Band gaps for a set of crystals of space group F-43m

The band gaps given here for 9 crystals of space group F-43m came from WC calculations run in GPAW 26.7.0. All crystal structures came from an earlier relaxation with r2SCAN. No calculation was needed for the mean atomic mass, which followed from the formula.

```
crystal	mean atomic mass (u)	band gap (eV)
CuAgAuSn	121.77	0.00
LiCdPtSn	108.28	0.00
Li2GaAu	70.14	0.00
MgIn4CdS8	60.89	1.32
TiAlCoRu	58.71	0.00
NaSrHfNbO6	47.80	2.48
BaLiTiNbO6	38.10	1.65
MgAl4CdS8	35.79	2.47
K2GaBO4	27.84	3.45
```

A larger band gap tended to go with a lower mean atomic mass in this table. Not every pair followed it. MgIn4CdS8 had a larger band gap than TiAlCoRu (1.32 eV against 0.00 eV), but a mean atomic mass of 60.89 u, which was higher than the 58.71 u of TiAlCoRu. The 3 crystals that contain oxygen had a mean band gap of 2.53 eV, the others one of 0.63 eV. These calculations did not show whether all of these crystals can be made, and some of them exist only on paper.